**Crystals that contain silicon: band gaps**

The band gaps given here for 8 crystals that contain silicon are computed values. They come from PBE0@PBE calculations carried out with GPAW. The crystal structures were relaxed beforehand with PBEsol. Unlike the other columns, the mean atomic mass is not computed. It is fixed by the composition.

| crystal | structure | band gap (eV) | mean atomic mass (u) |
|---|---|---|---|
| SiO2 | C222_1 | 8.2 | 20.0 |
| HfSiO4 | Cmmm | 4.5 | 45.1 |
| ZrSiO4 | P-42_1m | 5.5 | 30.6 |
| SnSiO4 | F-43m | 5.7 | 35.1 |
| SiGeO4 | Cmmm | 5.8 | 27.5 |
| HfSiGeSnO8 | P2 | 5.0 | 43.8 |
| SiGeO4 | P321 | 6.6 | 27.5 |
| BaSr2Al3Si3H3 | R3 | 1.6 | 40.1 |

Of all crystals listed, SiO2 has the largest band gap (8.2 eV). BaSr2Al3Si3H3 has the smallest band gap (1.6 eV). In this table, the mean atomic mass mostly falls as the band gap rises. A few crystals may depart from this. HfSiO4 and BaSr2Al3Si3H3 run against this trend. HfSiO4 has the larger band gap (4.5 eV against 1.6 eV). Yet its mean atomic mass is higher, at 45.1 u against 40.1 u.